Elastic constant C33 and Young's modulus of crystals of four elements

We calculated the elastic constant C33 and Young's modulus for 10 crystals of four elements, using SevenNet-l3i5 in SevenNet, and collected the results in the table that follows.

| crystal | structure | C33 (GPa) | Young's modulus (GPa) |
|---|---|---|---|
| Mg2Cd2SeS3 | P3m1 | 79.5 | 43.75 |
| NaLiBi2O6 | R3 | 50.5 | 54.98 |
| Zn5Cd2SeS6 | R3m | 116.9 | 59.20 |
| MnAlCoNi | P4mm | 213.4 | 137.56 |
| FeCoNi3Pd3 | P-4m2 | 168.9 | 149.96 |
| Mg2ZnCuO4 | P4mm | 197.4 | 170.39 |
| Ba2TiVO6 | P4/mmm | 221.4 | 178.51 |
| Sr2HfSnO6 | P4/m | 312.0 | 224.67 |
| Cs3Ta2NbO9 | P-3m1 | 306.3 | 270.08 |
| TaNbCrC3 | I4mm | 579.8 | 389.47 |

The Young's modulus and the elastic constant C33 go the same way on the whole, in that the higher the one, the higher the other, as a rule rather than without fail. Compare NaLiBi2O6 with Mg2Cd2SeS3. The Young's modulus is higher for NaLiBi2O6 (54.98 GPa against 43.75 GPa), but the elastic constant C33 of NaLiBi2O6 is lower (50.5 GPa against 79.5 GPa). Of all the crystals here, the Young's modulus is highest for TaNbCrC3 (389.47 GPa) and lowest for Mg2Cd2SeS3 (43.75 GPa).